## The density, lattice parameter a and formation energy of crystals of space group P4mm that contain phosphorus

The table lists 8 crystals of space group P4mm that contain phosphorus with their density, lattice parameter a and formation energy. All values were calculated with PET-MAD-S 1.6 in UPET.

```
crystal,density (g/cm³),a (Å),formation energy (eV/atom)
K2Mg2SbP,2.7,4.62,-0.77
Na2Mg2SbP,2.8,4.46,-0.70
Rb2Mg2SbP,3.4,4.68,-0.75
Cs2Mg2SbP,4.0,4.72,-0.75
Li2PbAsP,5.1,3.91,-0.15
Cu2GeAsP,5.9,3.61,0.17
Cu2GeSbP,6.2,3.59,0.16
Cu2GeBiP,7.3,3.58,0.18
```

Crystals with a larger lattice parameter a mostly have a lower formation energy. An exception to the trend: Cs2Mg2SbP has a larger lattice parameter a than K2Mg2SbP (4.72 Å against 4.62 Å), but a higher formation energy (-0.75 eV/atom against -0.77 eV/atom).

Consider the series Na2Mg2SbP 4.46 Å, K2Mg2SbP 4.62 Å, Rb2Mg2SbP 4.68 Å, Cs2Mg2SbP 4.72 Å. One element moves down its group, and the lattice parameter a goes up each time. Of all crystals in the table, Cs2Mg2SbP has the largest lattice parameter a and Cu2GeBiP the smallest.